Calculations with optB88-vdW, carried out in SIESTA, provide the density and density of states near the Fermi level of the 13 crystals of three elements listed below.

```
crystal    structure  density (g/cm³)  DOS within 0.2 eV of the Fermi level (states/eV per atom)
Ga4Te5Se        R-3m            6.022                                                       0.41
Al2PtIr      Heusler           12.653                                                       0.59
GaInBi2         P3m1            6.751                                                       0.09
La2Ag3Pt3       Amm2           11.529                                                       0.48
Cd3Se2S       I4/mmm            6.505                                                       0.24
Ni3Pd3Sn2       Pmm2           10.153                                                       0.61
BaAlSi         P-6m2            3.798                                                       0.54
In3Sb2N         P3m1            5.645                                                       0.29
AlCu2Ag          R3m            7.608                                                       0.27
AuBiH4          Cmmm            8.525                                                       0.22
Sc2GaP3        P-6m2            3.683                                                       0.24
ZrHf2C3       I4/mmm           10.491                                                       0.13
ZnSnSe2         Imma            5.115                                                       0.19
```

The values of density do not follow those of density of states near the Fermi level in any recognizable pattern here. The highest density of states near the Fermi level in the table belongs to Ni3Pd3Sn2 (0.61 states/eV per atom). The lowest belongs to GaInBi2 (0.09 states/eV per atom). Averaged over the 3 crystals that contain aluminium, the density of states near the Fermi level is 0.47 states/eV per atom. For the others, the average is 0.29 states/eV per atom.